**Table of electron affinity, band gap and ionisation energy: films with (001) faces**

For this table we calculated the electron affinity, band gap and ionisation energy of 9 films with (001) faces, using PBEsol as implemented in the unnamed plane-wave code.

```
crystal      crystal structure                    film  electron affinity (eV)  band gap (eV)  ionisation energy (eV)
LiBr(001)            rock salt                   8.1 Å                    1.68           4.89                     6.6
MgH2(001)               rutile                   4.5 Å                    2.05           2.89                     4.9
SrHfO3(001)               Pnma                   5.7 Å                    2.07           3.26                     5.3
BaMoO4(001)             I4_1/a                   6.3 Å                    2.78           3.98                     6.8
Ca2VN3(001)               C2/c                  17.2 Å                    2.98           1.57                     4.5
PbSe(001)                    –  9 Å, Pb at the surface                    3.77           0.68                     4.4
Si(001)                   Cmcm        12.7 Å, H-capped                    3.92           0.47                     4.4
SiGe(001)                 C2/c         9.6 Å, H-capped                    3.96           0.32                     4.3
Te11Se(001)                 C2                   5.9 Å                    4.95           0.42                     5.4
```

Crystals with a larger band gap tend to have a smaller electron affinity, though not in every case. One exception is BaMoO4(001). Its band gap is larger than that of MgH2(001) (3.98 eV against 2.89 eV), yet its electron affinity is larger (2.78 eV against 2.05 eV). The largest band gap in this set belongs to LiBr(001) (4.89 eV). The smallest belongs to SiGe(001) (0.32 eV).